### Bulk modulus and elastic constant C33 computed for crystals of space group P3m1

We calculated the bulk modulus and elastic constant C33 of 12 crystals of space group P3m1 with PET-OMat-S, using UPET 0.3.1. The results are listed below.

```
crystal,bulk modulus (GPa),C33 (GPa)
ZrTiMoN3,270.48,364.11
Zn2CdTeS2,50.13,102.81
NiPd,177.47,307.14
In2Ni2Au,104.97,200.08
YSc3In4N8,120.15,137.13
Mg2Hg4Te3S3,39.19,66.99
MnFeCo,189.46,472.69
HfMoCN,286.64,672.81
CuAgSnBi,54.90,73.13
Li3Mg5,25.37,49.38
Ti3Pt3SiGe2,158.95,264.50
VW3N4,279.85,576.09
```

There is a tendency for the elastic constant C33 to be higher when the bulk modulus is higher. ZrTiMoN3 and MnFeCo go against this tendency. ZrTiMoN3 has the higher bulk modulus (270.48 GPa against 189.46 GPa), yet its elastic constant C33 is lower: 364.11 GPa against 472.69 GPa. For the 4 entries that contain nitrogen, the mean elastic constant C33 comes to 437.53 GPa. The other entries average 192.09 GPa.